Films with (010) faces: calculated work function, maximum atomic spin moment and density of states near the Fermi level

The table below gives work function, maximum atomic spin moment and density of states near the Fermi level for 6 films with (010) faces. All values were obtained from PBE calculations carried out in SIESTA. The calculations start from structures that had been relaxed with PBEsol.

```
crystal,crystal structure,film,work function (eV),max. spin moment of an atom (μB),DOS within 0.2 eV of the Fermi level (states/eV per atom)
MnMo(010),Cmmm,8.5 Å,4.23,2.4,1.1
FeCoB(010),Ima2,5.0 Å,3.37,2.8,0.9
Fe5Ni(010),Cmmm,7.8 Å,4.62,2.8,1.0
FeCo(010),–,"8 Å, Fe at the surface",4.75,2.9,0.9
NaMnH4(010),Cmmm,10.2 Å,4.27,2.9,0.2
Mn3AuPd2(010),Cmmm,12.0 Å,4.08,4.3,0.6
```

The density of states near the Fermi level ranges from 0.2 states/eV per atom for NaMnH4(010) to 1.1 states/eV per atom for MnMo(010). In general, the density of states near the Fermi level is lower where the maximum atomic spin moment is larger, with some exceptions. Compared with NaMnH4(010), Mn3AuPd2(010) has a larger maximum atomic spin moment (4.3 μB versus 2.9 μB) but a density of states near the Fermi level that is higher (0.6 states/eV per atom versus 0.2 states/eV per atom), contrary to the general tendency. Averaged over the 3 crystals that contain manganese, the density of states near the Fermi level is 0.6 states/eV per atom. For the remaining crystals, the average is 0.9 states/eV per atom.